For 9 crystals of space group Pmma we calculated formation energy, volume per atom and density of states near the Fermi level with PBEsol, using VASP, and collected the results in the table. The mean atomic mass is fixed by the chemical formula rather than computed.

```
crystal  mean atomic mass (u)  formation energy (eV/atom)  volume per atom (Å³)  DOS within 0.2 eV of the Fermi level (states/eV per atom)
ZrTiGe2                    71                     -0.5881                 17.16                                                      0.479
NbWPC                      80                     -0.2230                 12.90                                                      0.493
NbWCO                      76                     -0.6837                 10.89                                                      0.507
ZrAl2Pt                    85                     -0.7602                 16.42                                                      0.507
NiW                       121                      0.0150                 12.93                                                      0.748
NbIr                      143                     -0.5184                 15.64                                                      0.982
CoPt                      127                     -0.0701                 12.92                                                      1.037
RuW                       142                      0.0737                 14.56                                                      1.041
Nb3W                      116                     -0.0276                 16.94                                                      1.047
```

The volume per atom ranges from 10.89 Å³ for NbWCO up to 17.16 Å³ for ZrTiGe2. We see no clear relation between the volume per atom and the density of states near the Fermi level here. The 5 crystals that contain tungsten have a mean volume per atom of 13.64 Å³. The others average 15.54 Å³.